Here are ionisation energy, electron affinity and band gap for 14 films with (10-10) faces. The calculations used HSE06 and were carried out in the unnamed code. The crystal structures were relaxed with PBEsol before these calculations.

```
crystal             crystal structure                     film  ionisation energy (eV)  electron affinity (eV)  band gap (eV)
SiC(10-10)                   wurtzite         10.7 Å, H-capped                    5.55                    1.87           3.69
ScGaN2(10-10)                    R-3m                    5.4 Å                    3.93                    2.15           1.78
Sc2InN3(10-10)                  P-3m1                   11.2 Å                    4.00                    3.18           0.82
Sr3P2(10-10)                    P-3m1                   13.2 Å                    3.66                    3.29           0.37
Al4As3N(10-10)                      –   14 Å, N at the surface                    5.14                    3.51           1.63
ScInN2(10-10)                    R-3m                    3.8 Å                    4.82                    3.58           1.24
Al4SbAs3(10-10)                     –  14 Å, Sb at the surface                    4.81                    3.61           1.20
AlAs(10-10)                         –  14 Å, As at the surface                    5.81                    3.70           2.11
Al4As3P(10-10)                      –   14 Å, P at the surface                    5.96                    3.72           2.24
Al2Ga3InSb6(10-10)               P31m                   19.7 Å                    4.93                    3.73           1.21
In6PN5(10-10)                    P31m                    5.5 Å                    5.50                    4.03           1.47
CdO(10-10)                   wurtzite                   15.7 Å                    6.37                    5.20           1.18
CrF3(10-10)                      R-3c                    7.1 Å                    8.45                    5.21           3.24
ZnSnF6(10-10)                     R-3                    7.6 Å                   10.05                    5.77           4.29
```

The electron affinities mostly follow the ionisation energies. A crystal with a higher ionisation energy usually has a larger electron affinity. Compare SiC(10-10) with Al4SbAs3(10-10). The ionisation energy of SiC(10-10), 5.55 eV, is higher than the 4.81 eV of Al4SbAs3(10-10). The electron affinity of SiC(10-10), 1.87 eV, is smaller than the 3.61 eV of Al4SbAs3(10-10). This goes against the tendency.

The 3 crystals that contain scandium have a mean ionisation energy of 4.25 eV. The others have a mean of 6.02 eV. SiC(10-10) and In6PN5(10-10) have nearly the same ionisation energy, 5.55 eV and 5.50 eV. Their electron affinities differ clearly, at 1.87 eV and 4.03 eV. The ionisation energy ranges from 3.66 eV for Sr3P2(10-10) to 10.05 eV for ZnSnF6(10-10).